Listed here are 19 crystals of space group P1 that contain oxygen together with their densities. The values come from PBE calculations run in VASP. Mean atomic masses are derived from the formulas and are not outputs of the calculations.

| crystal | mean atomic mass (u) | density (g/cm³) |
|---|---|---|
| CuO | 40 | 6.9 |
| Tl3BiO4 | 111 | 9.6 |
| Mg2O | 22 | 2.2 |
| TaAlO3 | 51 | 7.6 |
| Al3BiO3 | 48 | 5.3 |
| Zr3SnO8 | 43 | 5.9 |
| Na4MgCo2O6 | 25 | 3.2 |
| Bi3O | 161 | 8.6 |
| Si7N8O2 | 20 | 2.7 |
| AlGa3O6 | 33 | 4.7 |
| SnBiO2 | 90 | 7.6 |
| CaRu2O4 | 44 | 6.0 |
| Mg3Zn2O5 | 28 | 4.8 |
| Zn3SnO3 | 52 | 6.0 |
| B5O | 12 | 2.2 |
| Zn3In4O | 84 | 6.9 |
| AlO2 | 20 | 3.0 |
| CaAl2Si6O16 | 21 | 2.3 |
| NaLaMnMoO6 | 41 | 4.6 |

On average, the density is 7.8 g/cm³ for the 4 crystals that contain bismuth, and 4.6 g/cm³ for the rest. As a rule, the density is higher where the mean atomic mass is higher, though the trend is not strict. For Al3BiO3 and CuO, the relation is reversed. The mean atomic mass of Al3BiO3 is higher (48 u against 40 u), but its density is lower (5.3 g/cm³ against 6.9 g/cm³). Al3BiO3 has heavier atoms than CuO, yet it is less dense. This is explained by its volume per atom of 15.08 Å³, compared with 9.56 Å³, as density is mass over volume per atom.